# Distance to the site's neighbours and change in volume per atom across a set of chromium-doped crystals

Each row of the table belongs to one of 18 chromium-doped crystals and gives distance to the site's neighbours and change in volume per atom, calculated with r2SCAN in VASP 6.6.1.

```
crystal	crystal structure	defect	mean distance to neighbours (Å)	change in volume (%)
ZrSiO4	I4_1/amd	Cr-doped, cell of 48 atoms	1.7507	1.13
WMoO6	P4mm	Cr-doped, cell of 32 atoms	1.7684	-1.28
Si2SnN4	Pm	Cr-doped, cell of 28 atoms	1.8283	1.72
Si3N4	P6_3/m	Cr-doped, cell of 28 atoms	1.8377	1.76
Sr2MnO4	I4/mmm	Cr-doped, cell of 28 atoms	1.9234	0.48
Cd2GeSn2O8	C2/m	Cr-doped, cell of 26 atoms	1.9499	-2.94
Cu2O	Pn-3m	Cr-doped, cell of 24 atoms	1.9681	1.38
MgRh2O4	spinel	Cr-doped, cell of 28 atoms	2.0091	-1.00
Ba2CoWO6	Fm-3m	Cr-doped, cell of 40 atoms	2.0446	-0.34
NiCO3	R-3c	Cr-doped, cell of 40 atoms	2.0765	1.22
MoN	P6_3mc	Cr-doped, cell of 32 atoms	2.1213	-1.04
ReB2	P6_3/mmc	Cr-doped, cell of 24 atoms	2.2097	-1.37
WB2	P6_3/mmc	Cr-doped, cell of 48 atoms	2.2946	-0.78
Cs2SnCl6	Fm-3m	Cr-doped, cell of 36 atoms	2.3052	-1.54
Hf2TeS3	Ima2	Cr-doped, cell of 24 atoms	2.4685	-2.88
Ni	fcc	Cr-doped, cell of 27 atoms	2.4717	0.99
SnSeS	Imma	Cr-doped, cell of 24 atoms	2.4768	-2.45
NiTe2	Pa-3	Cr-doped, cell of 24 atoms	2.7360	2.19
```

The distance to the site's neighbours does not follow the change in volume per atom in any clear way across these crystals. Looking at the distance to the site's neighbours alone, the range runs from 1.7507 Å for Cr-doped ZrSiO4 to 2.7360 Å for Cr-doped NiTe2.